## Data set: density, effective electron mass and lattice parameter a of crystals of space group I4mm

Each row of the table corresponds to one of 6 crystals of space group I4mm and gives its density, effective electron mass and lattice parameter a. The values were calculated with vdW-DF-cx using SIESTA.

| crystal | density (g/cm³) | electron mass (mₑ) | a (Å) |
|---|---|---|---|
| ZrHfPb2O6 | 9.04 | 0.31 | 5.836 |
| ZrSnPb2O6 | 8.36 | 0.32 | 5.852 |
| SrLaGaO4 | 6.40 | 0.74 | 3.855 |
| La3YI4O4 | 5.93 | 0.92 | 5.786 |
| LaY3I4O4 | 5.66 | 1.42 | 5.617 |
| HfWO5 | 5.47 | 0.43 | 5.307 |

Among the crystals listed, the largest effective electron mass belongs to LaY3I4O4 (1.42 mₑ) and the smallest effective electron mass to ZrHfPb2O6 (0.31 mₑ). In general, the effective electron mass runs against the density: where the density is higher, the effective electron mass is usually smaller. Set against HfWO5, La3YI4O4 breaks the pattern: with 5.93 g/cm³ its density is higher than the 5.47 g/cm³ of HfWO5, but with 0.92 mₑ its effective electron mass is larger than the 0.43 mₑ of HfWO5. The 3 crystals that contain lanthanum have a mean effective electron mass of 1.03 mₑ, compared with 0.35 mₑ for the rest.